We use GPAW 26.7.0 to calculate, with r2SCAN+D3(BJ), the band gap, lattice parameter b, density and lattice parameter a of 6 crystals of space group Ibam. The table collects the results.

```
crystal	band gap (eV)	b (Å)	density (g/cm³)	a (Å)
SiTe2	0.4	9.50	4.6	6.75
GeS2	2.2	8.89	2.9	5.92
SnS2	2.5	8.61	3.5	6.25
SiS2	3.1	9.55	2.1	5.47
BeI2	4.3	11.39	4.2	6.03
BeBr2	5.9	10.40	3.5	5.52
```

The lattice parameter a ranges from 5.47 Å for SiS2 to 6.75 Å for SiTe2. The lattice parameter a and the density mostly go up together in this table. The tendency fails for GeS2 against BeBr2: the lattice parameter a of GeS2 is larger (5.92 Å versus 5.52 Å), and still its density is lower (2.9 g/cm³ versus 3.5 g/cm³). A similar lattice parameter a does not guarantee a similar density: SiS2 and BeBr2 give 5.47 Å and 5.52 Å, but 2.1 g/cm³ and 3.5 g/cm³. Going down the group in SiS2 5.47 Å, GeS2 5.92 Å, SnS2 6.25 Å, the lattice parameter a increases every time.